# Results for crystals that contain palladium: calculated maximum atomic spin moment, degree of spin polarisation near the Fermi level and density of states near the Fermi level

Listed below are the maximum atomic spin moment, degree of spin polarisation near the Fermi level and density of states near the Fermi level of 13 crystals that contain palladium, as obtained from calculations at the LDA level with SIESTA 5.4.2. Unlike the other columns, the mean atomic mass is not a result of the calculations but is obtained from the formula of each crystal.

```
crystal      structure  max. spin moment of an atom (μB)  degree of spin polarisation (%)  DOS within 0.2 eV of the Fermi level (states/eV per atom)  mean atomic mass (u)
MnPd         CsCl type                             3.777                               48                                                        0.6                  80.7
MnPdGe           P-62m                             3.152                               36                                                        0.3                  78.0
Fe4CoNiPd2         R3m                             2.959                               69                                                        1.1                  69.2
FeNiPd2           P2/m                             2.924                               70                                                        1.0                  81.8
MnFeCo3Pd3        Pmmm                             2.898                                6                                                        1.3                  75.9
FePd              R-3m                             2.837                               65                                                        0.8                  81.1
InCoAgPd3         P3m1                             1.840                               72                                                        1.2                 100.1
CoNiPd2           P3m1                             1.816                               69                                                        1.2                  82.6
CoNi2Pd           P2/m                             1.641                               77                                                        1.4                  70.7
FePdTe2Se2        P2/m                             1.073                               50                                                        0.7                  95.9
InCoCuPd         F-43m                             0.828                               58                                                        1.1                  85.9
NiPd3       Cu3Au type                             0.756                               52                                                        1.8                  94.5
Ni3Pd       Cu3Au type                             0.647                               76                                                        1.6                  70.6
```

Of all entries, MnPd has the largest maximum atomic spin moment and Ni3Pd the smallest maximum atomic spin moment, at 3.777 μB and 0.647 μB respectively. On the whole, a larger maximum atomic spin moment is accompanied by a lower density of states near the Fermi level. MnFeCo3Pd3 and FePdTe2Se2 go against this tendency. MnFeCo3Pd3 has the larger maximum atomic spin moment of the two (2.898 μB against 1.073 μB). Yet its density of states near the Fermi level is higher: 1.3 states/eV per atom against 0.7 states/eV per atom. Averaged over the 3 crystals that contain manganese, the maximum atomic spin moment is 3.276 μB. The remaining crystals average 1.732 μB.